Calculated mean nearest-neighbour distances for crystals that contain niobium

We calculated the mean nearest-neighbour distances of 15 crystals that contain niobium with PET-MAD-S 1.6, using UPET. The table collects the results. Unlike the other columns, the mean atomic mass is taken from the formula alone.

| crystal | structure | mean atomic mass (u) | mean nearest-neighbour distance (Å) |
|---|---|---|---|
| Ta2NbVO10 | Amm2 | 47.55 | 1.8109 |
| Nb2SnO6 | P-3m1 | 44.50 | 2.0641 |
| Nb3CN2 | Amm2 | 53.12 | 2.0972 |
| KNbO3 | cubic perovskite | 36.00 | 2.1667 |
| Ba3SrNb2O9 | P-3m1 | 55.29 | 2.1749 |
| Nb5MoC3N3 | P3m1 | 53.21 | 2.1959 |
| RbNbF3 | cubic perovskite | 47.07 | 2.3350 |
| TiNbCo4 | F-43m | 62.75 | 2.4684 |
| TaNb6P7 | R-3m | 68.23 | 2.4889 |
| NbGaBr6 | R-3 | 80.26 | 2.6008 |
| TiNbAl5Cu | P4/mmm | 42.40 | 2.6929 |
| TaNbRu2 | P4/mmm | 119.00 | 2.7125 |
| Nb12Bi3Sb | Fm-3 | 116.47 | 2.7312 |
| K6NbSbSe8 | R3 | 67.56 | 2.7714 |
| NbTe4 | P4/mcc | 120.66 | 2.8992 |

The mean nearest-neighbour distance ranges from 1.8109 Å for Ta2NbVO10 up to 2.8992 Å for NbTe4. Crystals with a larger mean nearest-neighbour distance mostly have a higher mean atomic mass too. Ba3SrNb2O9 and TiNbAl5Cu are one counterexample. The mean nearest-neighbour distance of TiNbAl5Cu (2.6929 Å) is larger than that of Ba3SrNb2O9 (2.1749 Å), but the mean atomic mass of TiNbAl5Cu (42.40 u) is lower than that of Ba3SrNb2O9 (55.29 u). Nb12Bi3Sb (mean nearest-neighbour distance 2.7312 Å) and K6NbSbSe8 (mean nearest-neighbour distance 2.7714 Å) are nearly level in mean nearest-neighbour distance. In mean atomic mass they differ clearly, 116.47 u against 67.56 u.